### Computed values: densities of crystals of space group Amm2

Below are the densities of 8 crystals of space group Amm2. We calculated them with r2SCAN+D4, using the unnamed code. The mean atomic mass is not a calculated result. It follows directly from the formula.

```
crystal	density (g/cm³)	mean atomic mass (u)
GaIn3BiAs3	6.1	106
AlIn3BiAs3	5.8	101
Ca4InAuN2	5.0	63
Ga4AsP3	4.5	56
CsCN	3.5	53
RbK5S6	2.1	39
Al4AsP3	2.7	34
B2PN	2.2	17
```

Of all the crystals here, GaIn3BiAs3 has the highest density: 6.1 g/cm³. At the other end sits RbK5S6, with 2.1 g/cm³. Crystals with a higher mean atomic mass tend to have a higher density as well. The rule is not strict. RbK5S6 and Al4AsP3 break the pattern. With 39 u against 34 u, RbK5S6 has the higher mean atomic mass. Its density of 2.1 g/cm³ is lower than the 2.7 g/cm³ of Al4AsP3. RbK5S6 is the less dense crystal, though its atoms are heavier. That comes down to volume. Each atom occupies 30.8 Å³ in RbK5S6 and 20.9 Å³ in Al4AsP3. Mass divided by volume per atom gives the density. 3 crystals in the table contain indium. Their mean density is 5.6 g/cm³. The rest average 3.0 g/cm³.